I ran SevenNet-l3i5 calculations in SevenNet 0.13.0 for 16 films with (100) faces that contain nickel and collected their mean nearest-neighbour distance and surface energy in the table below.

```json
[
  {"crystal": "Ni6SiSe2(100)", "crystal structure": "I4mm", "film": "5.3 Å", "mean nearest-neighbour distance (Å)": 2.338, "surface energy (J/m²)": 1.086},
  {"crystal": "Zr2InNi2(100)", "crystal structure": "P4/mbm", "film": "10.8 Å", "mean nearest-neighbour distance (Å)": 2.603, "surface energy (J/m²)": 1.462},
  {"crystal": "Ni2Pt(100)", "crystal structure": "Immm", "film": "6.7 Å", "mean nearest-neighbour distance (Å)": 2.489, "surface energy (J/m²)": 2.557},
  {"crystal": "HfCoNiSi2(100)", "crystal structure": "I-4m2", "film": "3.7 Å", "mean nearest-neighbour distance (Å)": 2.321, "surface energy (J/m²)": 1.853},
  {"crystal": "Ti2Ni2SiGe(100)", "crystal structure": "Pmn2_1", "film": "3.7 Å", "mean nearest-neighbour distance (Å)": 2.369, "surface energy (J/m²)": 1.698},
  {"crystal": "NiCuAgSn(100)", "crystal structure": "Pmn2_1", "film": "6.5 Å", "mean nearest-neighbour distance (Å)": 2.637, "surface energy (J/m²)": 0.974},
  {"crystal": "TaAl2Ni(100)", "crystal structure": "I-4m2", "film": "3.7 Å", "mean nearest-neighbour distance (Å)": 2.540, "surface energy (J/m²)": 1.805},
  {"crystal": "NiSi(100)", "crystal structure": "Pnma", "film": "10.4 Å", "mean nearest-neighbour distance (Å)": 2.295, "surface energy (J/m²)": 1.912},
  {"crystal": "TaNi3(100)", "crystal structure": "Pmmn", "film": "8.4 Å", "mean nearest-neighbour distance (Å)": 2.507, "surface energy (J/m²)": 1.598},
  {"crystal": "NiRu2Si6(100)", "crystal structure": "Immm", "film": "7.7 Å", "mean nearest-neighbour distance (Å)": 2.354, "surface energy (J/m²)": 1.389},
  {"crystal": "AlCo2Ni(100)", "crystal structure": "I4/mmm", "film": "3.5 Å", "mean nearest-neighbour distance (Å)": 2.369, "surface energy (J/m²)": 1.999},
  {"crystal": "NaNiO2(100)", "crystal structure": "C2/m", "film": "10.0 Å", "mean nearest-neighbour distance (Å)": 2.011, "surface energy (J/m²)": 1.059},
  {"crystal": "Co2NiSi6(100)", "crystal structure": "I4/mmm", "film": "5.7 Å", "mean nearest-neighbour distance (Å)": 2.305, "surface energy (J/m²)": 1.557},
  {"crystal": "NiPtGe2(100)", "crystal structure": "Pmn2_1", "film": "7.2 Å", "mean nearest-neighbour distance (Å)": 2.419, "surface energy (J/m²)": 1.057},
  {"crystal": "LaNiBN(100)", "crystal structure": "P4/nmm", "film": "5.6 Å", "mean nearest-neighbour distance (Å)": 1.868, "surface energy (J/m²)": 1.335},
  {"crystal": "ZrNi2Si2(100)", "crystal structure": "I4/mmm", "film": "7.5 Å", "mean nearest-neighbour distance (Å)": 2.371, "surface energy (J/m²)": 1.715}
]
```

Of all entries, Ni2Pt(100) comes out with the highest surface energy (2.557 J/m²). The lowest surface energy is that of NiCuAgSn(100), at 0.974 J/m². I see no clear relation between mean nearest-neighbour distance and surface energy in this table.